The rows hold 10 crystals that contain oxygen. Their band gaps are calculated values, obtained with PBE in GPAW 26.7.0. Before these calculations, each structure was relaxed with PBEsol. Unlike the other values, mean atomic mass is taken directly from the formula.

```
crystal     structure  band gap (eV)  mean atomic mass (u)
NaGaGe2O6        C2/c            2.8                 33.40
Sr3ZrTi2O9      P-3m1            2.3                 39.59
TiSnPb2O6        Amm2            2.2                 67.70
Na3TaNb2O9         Cm            2.2                 38.65
Lu2AlBiO6        I4/m            1.3                 68.19
Sc2ZnSnO6       P-6m2            0.4                 37.00
ReWO6           Fm-3m            0.0                 58.26
NbSnO4           P2/c            0.0                 45.94
ZnSn5O6         P-3m1            0.0                 62.91
TiVO4            Cmmm            0.0                 27.13
```

Here the mean atomic mass of a crystal does not help to predict its band gap.